Calculated band gap and lattice parameter a for crystals with the rock-salt structure

In this experiment 10 crystals with the rock-salt structure were calculated with TPSS in VASP 6.6.1, and their band gap and lattice parameter a are set out below.

| crystal | band gap (eV) | a (Å) |
|---|---|---|
| ErAs | 0.0 | 5.775 |
| GeSe | 0.0 | 5.588 |
| YAs | 0.0 | 5.819 |
| YSe | 0.0 | 5.759 |
| TaGe | 0.0 | 5.231 |
| BaO | 2.1 | 5.544 |
| SrO | 3.4 | 5.182 |
| CaO | 3.8 | 4.820 |
| MgO | 4.7 | 4.230 |
| AlN | 4.8 | 4.061 |

Down the group the band gap falls at each step: MgO 4.7 eV, CaO 3.8 eV, SrO 3.4 eV, BaO 2.1 eV. On the whole, the band gap is smaller where the lattice parameter a is larger.

An exception is BaO: its lattice parameter a is larger than that of TaGe (5.544 Å against 5.231 Å), yet its band gap is larger (2.1 eV against 0.0 eV). Dividing the table by whether the crystals contain oxygen gives a mean band gap of 3.5 eV for the 4 that do and 0.8 eV for those that do not.